The table below lists the work function and density of states near the Fermi level of 9 films that contain cobalt, all calculated with LDA in Quantum ESPRESSO. The geometries used here come from an earlier relaxation with PBE.

```
crystal         crystal structure                     film  work function (eV)  DOS within 0.2 eV of the Fermi level (states/eV per atom)
CoSi2(111)               fluorite                    9.3 Å               5.347                                                      0.714
Fe2CoAu(110)                 Pmmm                    6.5 Å               5.144                                                      1.090
CoAuAs2(10-10)              P-3m1                   13.3 Å               4.973                                                      0.596
LaCoSi(100)                     –   8 Å, Si at the surface               3.261                                                      0.603
CoPdSiGe(110)                P4mm                    9.3 Å               5.042                                                      0.654
FeCo2(0001)             CdI2 type                   18.5 Å               5.310                                                      1.245
Co2NiB3(100)                    –   8 Å, Ni at the surface               4.889                                                      0.433
Co3Ru2(111)                     –  10 Å, Ru at the surface               5.572                                                      1.414
CoPt(101)                  P4/mmm                   10.9 Å               5.584                                                      1.264
```

On the whole, crystals with a larger work function also have a higher density of states near the Fermi level, though the trend is not strict. This does not hold for CoSi2(111) and Fe2CoAu(110). The work function of CoSi2(111) is larger (5.347 eV against 5.144 eV), but its density of states near the Fermi level of 0.714 states/eV per atom is lower than the 1.090 states/eV per atom of Fe2CoAu(110).